Computed effective electron mass and band gap across crystals that contain aluminium

We report the effective electron mass and band gap of 6 crystals that contain aluminium. The values were obtained from PBEsol calculations in ABINIT. Structural relaxation was carried out earlier with a separate method, PBE. The mean atomic mass follows from the formula alone and does not come from the calculations.

```
crystal	structure	electron mass (mₑ)	mean atomic mass (u)	band gap (eV)
Al3AsP2	P3m1	0.321	36.30	1.3
Al2O3	Pnnm	0.438	20.39	3.3
AlGaInP3	P3m1	0.101	50.74	0.9
Al3AsP2	Pmm2	0.300	36.30	1.2
Al5As2P3	R3m	0.324	37.77	1.2
YAlN2	R3m	0.237	35.98	1.7
```

Of all crystals listed, Al2O3 has the largest band gap (3.3 eV), while AlGaInP3 has the smallest band gap (0.9 eV). The band gap mostly decreases as the mean atomic mass increases, so a higher mean atomic mass usually means a smaller band gap. Separating the 3 crystals that contain arsenic from the rest gives mean band gap values of 1.2 eV and 2.0 eV, respectively.